For 13 point defects in crystals that contain zirconium, maximum gap near the Fermi level, maximum shift of a host atom and outward shift of the neighbours were calculated with r2SCAN+D3(BJ), using the unnamed code. The results are collected below.

| crystal | crystal structure | defect | max. gap near the Fermi level (eV) | max. shift of a host atom (Å) | mean outward shift of neighbours (Å) |
|---|---|---|---|---|---|
| Zr2SeS3 | P3m1 | Se-on-S antisite (site 3 of 3), cell of 54 atoms | 0.828 | 0.032 | 0.03 |
| ZrTiSe2S2 | P3m1 | Zr vacancy, cell of 23 atoms | 0.467 | 1.128 | 0.18 |
| ZrSeS | P3m1 | S-on-Se antisite (site 2 of 3), cell of 36 atoms | 0.562 | 0.027 | -0.03 |
| Zr3Se4S2 | P-3m1 | Se-on-S antisite, cell of 36 atoms | 0.603 | 0.039 | 0.03 |
| Zr2Hf3Se7S3 | P3m1 | Se vacancy (site 2 of 7), cell of 44 atoms | 0.345 | 0.327 | 0.30 |
| Zr2TiSe4S2 | P3m1 | Se vacancy (site 4 of 4), cell of 35 atoms | 0.314 | 0.025 | 0.02 |
| ZrTiS4 | P-3m1 | Zr-on-Ti antisite, cell of 24 atoms | 0.548 | 0.093 | 0.09 |
| ZrHf3S8 | C2/m | Hf vacancy (site 2 of 2), cell of 23 atoms | 1.352 | 0.843 | 0.05 |
| Ba2ZrSnO6 | P4/mmm | O vacancy (next to 2 Zr), cell of 29 atoms | 3.070 | 0.044 | -0.01 |
| ZrI2Cl2 | P2/c | I vacancy, cell of 29 atoms | 1.156 | 0.693 | 0.66 |
| ZrHf2N4 | Cmcm | Hf-on-Zr antisite, cell of 42 atoms | 0.229 | 0.022 | -0.01 |
| ZrHfSn4Se4S8 | Cm | S vacancy (site 8 of 8), cell of 35 atoms | 0.740 | 0.678 | 0.02 |
| ZrSiC2 | R3m | Si vacancy, cell of 63 atoms | 0.871 | 0.547 | 0.45 |

- The Zr vacancy in ZrTiSe2S2 has the largest maximum shift of a host atom in the table (1.128 Å), and the Hf-on-Zr antisite in ZrHf2N4 has the smallest maximum shift of a host atom (0.022 Å).
- For most crystals, the larger the outward shift of the neighbours, the larger the maximum shift of a host atom.
- Compare the Se vacancy in Zr2Hf3Se7S3 and the Hf vacancy in ZrHf3S8. With 0.30 Å, the outward shift of the neighbours of the Se vacancy in Zr2Hf3Se7S3 is larger than the 0.05 Å of the Hf vacancy in ZrHf3S8, yet its maximum shift of a host atom, 0.327 Å, is smaller than 0.843 Å.